**Formation energy, net spin moment per atom and band gap on the k-point mesh across crystals that contain potassium**

For 10 crystals that contain potassium, PBE+U calculations in VASP 6.6.1 yield the formation energy, net spin moment per atom and band gap on the k-point mesh shown in the table. A gap below 0.1 eV counts as zero.

| crystal | formation energy (eV/atom) | net moment per atom (μB) | gap on the k-point mesh (eV) |
|---|---|---|---|
| KNiSiO4 (P6_3) | -2.16 | 0.0 | 1.8 |
| KNi2F6 (C2/c) | -2.35 | 0.0 | 1.6 |
| KCrOF3 (Pbam) | -2.65 | 0.0 | 1.1 |
| KLi6VO6 (R-3m) | -2.21 | 0.0 | 2.1 |
| Rb2K2V5O12 (P-3m1) | -2.28 | 0.2 | 0.4 |
| K2Zn2Cr2O7 (Pnn2) | -1.88 | 0.3 | 1.7 |
| K2NaV3F12 (R-3m) | -3.21 | 0.3 | 2.0 |
| KMnZn3F9 (P-6c2) | -2.71 | 0.4 | 2.7 |
| KMnCrF6 (Imma) | -3.05 | 0.9 | 1.8 |
| KMn4Cr3O12 (Im-3) | -1.94 | 1.1 | 0.0 |

These results do not tie the net spin moment per atom to the formation energy in any consistent way. Crystals that contain manganese, 3 in all, average 0.8 μB in net spin moment per atom, against 0.1 μB for the remainder.